### Computed maximum atomic spin moments for crystals that contain iridium

For 10 crystals that contain iridium, the maximum atomic spin moments were calculated with optB88-vdW, using SIESTA, and are collected in the table. All structures had previously been relaxed using PBE. Unlike the other columns, the mean atomic mass follows from the formula alone.

```
crystal             mean atomic mass (u)  max. spin moment of an atom (μB)
Fe2Ni5Ir (I4/mmm)                  74.67                              2.91
FeIr3 (Cu3Au type)                158.13                              2.74
Sr2NiIrO6 (I4/m)                   52.21                              1.61
CoIr (Pm)                         125.58                              1.57
Co2Ir2C (P4/mmm)                  102.86                              1.37
Sr2PdIrO6 (I4/m)                   56.99                              0.81
Ni2CuIr (P4/mmm)                   93.29                              0.50
Ni2CuIr (I4/mmm)                   93.29                              0.41
Ni2CuIr (Cmcm)                     93.29                              0.18
Ni2CuIr (Pmmm)                     93.29                              0.16
```

The maximum atomic spin moment ranges from 0.16 μB for Ni2CuIr (Pmmm) to 2.91 μB for Fe2Ni5Ir. The maximum atomic spin moment and the mean atomic mass do not appear to be related in any clear way here. Averaged over the 4 crystals that contain copper, the maximum atomic spin moment is 0.31 μB. The remaining crystals average 1.84 μB.